# Computed surface energy and minimum direct gap of films that contain oxygen

For 17 films that contain oxygen, surface energy and minimum direct gap were computed with PBEsol, using Quantum ESPRESSO, and are collected below.

\begin{tabular}{lrrrr}
\hline
crystal & crystal structure & film & surface energy (J/m²) & minimum direct gap (eV) \\
\hline
NbBO4(110) & I4\_1/amd & 8.8 Å & 1.5 & 2.745 \\
Ti2N2O(010) & Cmc2\_1 & 9.0 Å & 1.4 & 2.143 \\
LiYO2(010) & P2\_1/c & 15.2 Å & 1.4 & 3.039 \\
AlGaCu2O4(11-20) & P-3m1 & 4.4 Å & 1.3 & 0.885 \\
NbInO4(001) & P2/c & 7.7 Å & 1.3 & 2.717 \\
MgZnO2(010) & Pmc2\_1 & 11.2 Å & 1.3 & 1.744 \\
ZrHfO4(001) & P2/c & 7.9 Å & 1.3 & 3.479 \\
ScInCu2O4(010) & C2/m & 8.1 Å & 1.0 & 0.808 \\
LaTaO4(001) & P2\_1/c & 11.5 Å & 1.0 & 3.935 \\
Sn3PbO8(010) & Cmmm & 6.8 Å & 0.9 & 0.722 \\
Mg2Ge3O8(100) & C2/m & 9.7 Å & 0.9 & 3.542 \\
GaPO4(110) & C222\_1 & 9.9 Å & 0.8 & 3.976 \\
TiO2(100) & P4\_2/mnm & 4.6 Å & 0.8 & 3.340 \\
V2CdO6(010) & C2/m & 3.5 Å & 0.6 & 2.540 \\
Ba2SnO4(001) & I4/mmm & 13.3 Å & 0.5 & 2.585 \\
TeO2(010) & P2\_12\_12\_1 & 4.9 Å & 0.4 & 2.990 \\
NaNO2(100) & Imm2 & 7.1 Å & 0.2 & 2.575 \\
\hline
\end{tabular}

Range of minimum direct gap: from 0.722 eV for Sn3PbO8(010) up to 3.976 eV for GaPO4(110). Across these crystals, minimum direct gap and surface energy do not follow each other in any evident way. The minimum direct gap of LiYO2(010) is 3.039 eV, close to the 2.990 eV of TeO2(010), yet the surface energy is 1.4 J/m² for one and 0.4 J/m² for the other.